For 11 crystals that contain niobium, density of states near the Fermi level and Fermi velocity were computed with PBEsol+SOC, using VASP 6.6.1, and are collected below. Structures were relaxed beforehand with PBEsol.

```
crystal	DOS within 0.2 eV of the Fermi level (states/eV per atom)	mean Fermi velocity (×10⁵ m/s)
TaNbP2 (P-6m2)	0.175	3.33
ZrNbSi2 (R-3m)	0.546	3.81
TaNbRu2 (P4/mmm)	0.871	3.90
Ta2Nb (CdI2 type)	1.326	4.41
TaNbN2 (P-6m2)	0.192	4.56
NbRe2 (CdI2 type)	0.834	4.88
NbRh3 (Cu3Au type)	0.557	5.28
NbW2 (CdI2 type)	0.795	5.39
TaNbW2 (Cmm2)	0.653	5.82
NbMo2 (CdI2 type)	0.856	5.90
NbW3 (Cmmm)	0.395	7.19
```

Plotted against each other, Fermi velocity and density of states near the Fermi level scatter without a clear trend in this set.